For this table we took 9 boron-doped crystals and ran rVV10 calculations in the unnamed code to get their change in volume per atom and distance to the site's neighbours.

\begin{tabular}{lrrrr}
\hline
crystal & crystal structure & defect & change in volume (\%) & mean distance to neighbours (Å) \\
\hline
Sb2Te3 & R-3m & B-doped, cell of 35 atoms & -0.4 & 3.1733 \\
GeSb2Te4 & R3m & B-doped, cell of 28 atoms & -1.1 & 2.9209 \\
SnSe2 & CdI2 type & B-doped, cell of 27 atoms & 0.4 & 2.5811 \\
PtSe2 & CdI2 type & B-doped, cell of 27 atoms & -1.9 & 2.4002 \\
SnS2 & CdI2 type & B-doped, cell of 27 atoms & -1.7 & 2.3880 \\
ZrN & rock salt & B-doped, cell of 32 atoms & 1.1 & 2.3200 \\
InSe & P6\_3/mmc & B-doped, cell of 32 atoms & -1.3 & 2.2807 \\
Ge3Bi2Te6 & Cm & B-doped, cell of 33 atoms & -0.7 & 2.2333 \\
C & Fmmm & B-doped, cell of 64 atoms & 0.8 & 1.4889 \\
\hline
\end{tabular}

Looking down the change in volume per atom column, B-doped ZrN came out on top with 1.1 %, while B-doped PtSe2 was at the other end with −1.9 %. Between distance to the site's neighbours and change in volume per atom we found no clear relation in this table. With almost equal distances to the site's neighbours (2.3200 Å for B-doped ZrN, 2.2807 Å for B-doped InSe), the two still differed clearly in change in volume per atom, 1.1 % against −1.3 %.